# Crystals that contain gallium and their calculated volume per atom and density

The following data cover 10 crystals that contain gallium. For each crystal they give the volume per atom and density, calculated with PET-OMAD-S in UPET.

| crystal | structure | volume per atom (Å³) | density (g/cm³) |
|---|---|---|---|
| Li2AlGaC2 | P-4m2 | 9.9 | 3.76 |
| Sc2GaBN4 | P3m1 | 11.5 | 4.08 |
| Li3MgGa4 | P-4m2 | 16.2 | 4.15 |
| MgAlGaO4 | Imma | 10.0 | 4.39 |
| Al4GaSb5 | R3m | 29.0 | 4.50 |
| GaIn3SbP3 | R3m | 26.1 | 5.01 |
| Al2Ga2InSb5 | R3m | 29.9 | 5.09 |
| AlGa3Sb4 | Cm | 28.7 | 5.24 |
| GaIn4Sb5 | I-4m2 | 33.4 | 5.66 |
| YGa2Pt2 | I4/mmm | 17.6 | 11.67 |

- Across the table, the density is highest for YGa2Pt2 and lowest for Li2AlGaC2. The two values are 11.67 g/cm³ and 3.76 g/cm³.
- Crystals with a higher density tend to have a larger volume per atom.
- YGa2Pt2 runs against this tendency when compared with Al4GaSb5. Its density is higher, with 11.67 g/cm³ as opposed to 4.50 g/cm³. Its volume per atom, however, is smaller, with 17.6 Å³ as opposed to 29.0 Å³.
- Two quantities fix the density: mean atomic mass and volume per atom. The density is the first divided by the second. For mass in u and volume in Å³, the factor 1.6605 gives g/cm³.